**Crystals of four elements: band gap, density and volume per atom**

This table gathers calculated band gap, density and volume per atom for 15 crystals of four elements. The calculations were done in VASP 6.6.1 with r2SCAN.

| crystal | band gap (eV) | density (g/cm³) | volume per atom (Å³) |
|---|---|---|---|
| SnBiSbSe4 (R3m) | 0.000 | 6.640 | 27.3 |
| SiSbAsO7 (P6_3) | 2.990 | 4.058 | 13.8 |
| Zn2Cd2TeS3 (P3m1) | 0.797 | 4.873 | 24.7 |
| ZrTiNbN3 (I4mm) | 0.000 | 6.955 | 10.9 |
| ZrTiPd2Sn2 (P-4m2) | 0.560 | 7.926 | 20.6 |
| Sc2Al3InN6 (Amm2) | 2.027 | 5.007 | 10.2 |
| GaIn2BSb4 (Pm) | 0.000 | 5.702 | 29.0 |
| ZrHf3Ti2N6 (C2/m) | 0.000 | 10.116 | 11.0 |
| Hf3Rh3SiGe2 (P-6) | 0.000 | 11.691 | 16.1 |
| Na2SrSiS4 (P-42c) | 2.689 | 2.324 | 25.9 |
| K2InAgBr6 (Fm-3m) | 0.686 | 3.957 | 32.7 |
| K4NiPdAs4 (C2/m) | 0.577 | 3.776 | 27.3 |
| Co2NiPd2Si10 (Immm) | 0.000 | 5.371 | 13.8 |
| AuSbTeSe (R3m) | 0.000 | 8.653 | 25.2 |
| Al3InSb2As2 (Cmm2) | 0.883 | 4.469 | 27.4 |

The band gap and the density mostly move in opposite directions here. Not every pair fits. ZrTiPd2Sn2 has a band gap of 0.560 eV and Co2NiPd2Si10 one of 0.000 eV, so the band gap of ZrTiPd2Sn2 is larger, but the density of ZrTiPd2Sn2 is higher: 7.926 g/cm³, compared with 5.371 g/cm³ for Co2NiPd2Si10. Likewise, Sc2Al3InN6 has a larger band gap than K4NiPdAs4 (2.027 eV and 0.577 eV, respectively), while its density is higher (5.007 g/cm³ against 3.776 g/cm³). Taking only the 3 crystals that contain zirconium, we get a mean density of 8.332 g/cm³. The other crystals give 5.543 g/cm³.